# Crystals that contain sulfur: minimum direct gap, density, mean nearest-neighbour distance and minimum optical phonon frequency

The minimum direct gap, density, mean nearest-neighbour distance and minimum optical phonon frequency in the following table were computed in the unnamed plane-wave code with HSE06+D3(BJ), for 14 crystals that contain sulfur.

```json
[
  {"crystal": "ZrHf3S8", "structure": "P-3m1", "minimum direct gap (eV)": 1.63, "density (g/cm³)": 5.747, "mean nearest-neighbour distance (Å)": 2.5299, "min. optical phonon at Γ (cm⁻¹)": 61.52},
  {"crystal": "GaInSeS2", "structure": "Cmc2_1", "minimum direct gap (eV)": 2.62, "density (g/cm³)": 4.853, "mean nearest-neighbour distance (Å)": 2.3412, "min. optical phonon at Γ (cm⁻¹)": 41.48},
  {"crystal": "In2S3", "structure": "Cmc2_1", "minimum direct gap (eV)": 2.41, "density (g/cm³)": 4.730, "mean nearest-neighbour distance (Å)": 2.4626, "min. optical phonon at Γ (cm⁻¹)": 43.34},
  {"crystal": "SnS2", "structure": "P6_3/mmc", "minimum direct gap (eV)": 1.05, "density (g/cm³)": 4.696, "mean nearest-neighbour distance (Å)": 2.5821, "min. optical phonon at Γ (cm⁻¹)": -128.52},
  {"crystal": "SnS2", "structure": "R-3m", "minimum direct gap (eV)": 2.53, "density (g/cm³)": 4.646, "mean nearest-neighbour distance (Å)": 2.5462, "min. optical phonon at Γ (cm⁻¹)": 27.93},
  {"crystal": "GaInS3", "structure": "Cmc2_1", "minimum direct gap (eV)": 2.99, "density (g/cm³)": 4.342, "mean nearest-neighbour distance (Å)": 2.3167, "min. optical phonon at Γ (cm⁻¹)": 44.69},
  {"crystal": "GaS", "structure": "C2/m", "minimum direct gap (eV)": 2.68, "density (g/cm³)": 4.044, "mean nearest-neighbour distance (Å)": 2.3206, "min. optical phonon at Γ (cm⁻¹)": 67.95},
  {"crystal": "ZrS3", "structure": "P2_1/m", "minimum direct gap (eV)": 2.02, "density (g/cm³)": 3.938, "mean nearest-neighbour distance (Å)": 2.3201, "min. optical phonon at Γ (cm⁻¹)": 86.56},
  {"crystal": "ZrTiS6", "structure": "Pm", "minimum direct gap (eV)": 1.47, "density (g/cm³)": 3.701, "mean nearest-neighbour distance (Å)": 2.2755, "min. optical phonon at Γ (cm⁻¹)": 84.94},
  {"crystal": "C4S3Br4", "structure": "P-1", "minimum direct gap (eV)": 2.61, "density (g/cm³)": 3.104, "mean nearest-neighbour distance (Å)": 1.7075, "min. optical phonon at Γ (cm⁻¹)": 23.70},
  {"crystal": "SiGeS4", "structure": "I4_1/a", "minimum direct gap (eV)": 2.60, "density (g/cm³)": 3.055, "mean nearest-neighbour distance (Å)": 2.1473, "min. optical phonon at Γ (cm⁻¹)": 46.83},
  {"crystal": "C4S3F4", "structure": "P-1", "minimum direct gap (eV)": 3.67, "density (g/cm³)": 2.017, "mean nearest-neighbour distance (Å)": 1.4743, "min. optical phonon at Γ (cm⁻¹)": 29.07},
  {"crystal": "SO2", "structure": "Aea2", "minimum direct gap (eV)": 5.03, "density (g/cm³)": 1.958, "mean nearest-neighbour distance (Å)": 1.4317, "min. optical phonon at Γ (cm⁻¹)": 58.62},
  {"crystal": "H3C4S", "structure": "P2_1/c", "minimum direct gap (eV)": 3.53, "density (g/cm³)": 1.500, "mean nearest-neighbour distance (Å)": 1.1949, "min. optical phonon at Γ (cm⁻¹)": 33.36}
]
```

The lowest minimum optical phonon frequency belongs to SnS2 (P6_3/mmc), at -128.52 cm⁻¹. The highest belongs to ZrS3, at 86.56 cm⁻¹. Comparing the minimum direct gap with the minimum optical phonon frequency, there is no clear relation between them for this set of crystals. Taking the 3 crystals that contain zirconium on their own, their minimum optical phonon frequency averages 77.67 cm⁻¹, against 26.22 cm⁻¹ for the rest.

The table lists imaginary phonon frequencies as negative numbers. Any such entry shows that the crystal is not stable in the structure used.